Listed here are 12 crystals of space group Pmmn together with their mean nearest-neighbour distance, formation energy and density. The calculations used PBEsol as implemented in Quantum ESPRESSO.

| crystal | mean nearest-neighbour distance (Å) | formation energy (eV/atom) | density (g/cm³) |
|---|---|---|---|
| CaFe2S2O | 2.07 | -1.193 | 3.89 |
| SrFe2S2O | 2.12 | -1.203 | 4.27 |
| Rb3AuGe4 | 2.88 | -0.256 | 4.79 |
| Cs3AuGe4 | 2.94 | -0.296 | 5.25 |
| MgPbS2 | 2.66 | -0.962 | 5.65 |
| HfTi3Si4 | 2.60 | -0.590 | 5.97 |
| Fe2PbS2O | 2.09 | -0.585 | 6.35 |
| ZnPbS2 | 2.55 | -0.498 | 6.75 |
| Ta2O5 | 1.94 | -2.891 | 7.60 |
| InBi | 3.11 | -0.004 | 9.27 |
| HfTa3Si4 | 2.60 | -0.359 | 10.96 |
| Hf2CN | 2.26 | -1.553 | 13.44 |

Formation energy ranges from -2.891 eV/atom for Ta2O5 up to -0.004 eV/atom for InBi. As a rule, the entries with a larger mean nearest-neighbour distance are also those with a higher formation energy. Compare MgPbS2 with ZnPbS2. MgPbS2 has the larger mean nearest-neighbour distance, 2.66 Å against 2.55 Å, and still its formation energy of -0.962 eV/atom is lower than the -0.498 eV/atom of ZnPbS2. Averaged over the 4 crystals that contain oxygen, the formation energy is -1.468 eV/atom. The remaining crystals average -0.565 eV/atom.